# Crystals of space group Cm that contain arsenic compared by maximum zone-centre phonon frequency without LO shift and minimum optical phonon frequency

Using GPAW at the PBE level, we computed the maximum zone-centre phonon frequency without LO shift and minimum optical phonon frequency of 15 crystals of space group Cm that contain arsenic. The table collects these results. The mean atomic mass in the table is not a result of the calculations. It follows from the formula alone.

| crystal | max. phonon at Γ, no LO shift (cm⁻¹) | min. optical phonon at Γ (cm⁻¹) | mean atomic mass (u) |
|---|---|---|---|
| Al4As3P | 404.20 | 77 | 45.5 |
| Al4SbAsP2 | 406.83 | 67 | 45.8 |
| Al2GaSbAs2 | 342.28 | 70 | 65.9 |
| AlGa4As5 | 348.29 | 68 | 68.0 |
| AlGa5As6 | 340.61 | 60 | 68.8 |
| AlIn2As2P | 397.18 | 60 | 72.9 |
| Al2In3As4P | 395.71 | 50 | 72.9 |
| Al3Ga2Sb3As2 | 331.24 | 51 | 73.6 |
| NbVAs4 | 315.68 | 124 | 73.9 |
| Ga5SbAs4 | 253.27 | 54 | 77.0 |
| Ga2In3As5 | 246.18 | 49 | 85.9 |
| AlIn4As5 | 324.19 | 48 | 86.1 |
| Al3Ga3Bi2SbAs3 | 301.12 | 48 | 87.9 |
| In4SbAsP2 | 301.65 | 39 | 89.7 |
| AlGa3Bi2As2 | 321.00 | 32 | 100.5 |

Crystals with a higher minimum optical phonon frequency mostly have a lower mean atomic mass, although this is a tendency rather than a strict rule. The tendency does not hold for NbVAs4 and Al4SbAsP2. The minimum optical phonon frequency of NbVAs4 is higher, 124 cm⁻¹ against 67 cm⁻¹, but its mean atomic mass, 73.9 u, is higher than that of Al4SbAsP2, 45.8 u. One more exception: the minimum optical phonon frequency is higher for Ga5SbAs4 (54 cm⁻¹) than for Al2In3As4P (50 cm⁻¹), but the mean atomic mass of Ga5SbAs4, 77.0 u, is higher than the 72.9 u found for Al2In3As4P. The minimum optical phonon frequency ranges from 32 cm⁻¹ for AlGa3Bi2As2 to 124 cm⁻¹ for NbVAs4.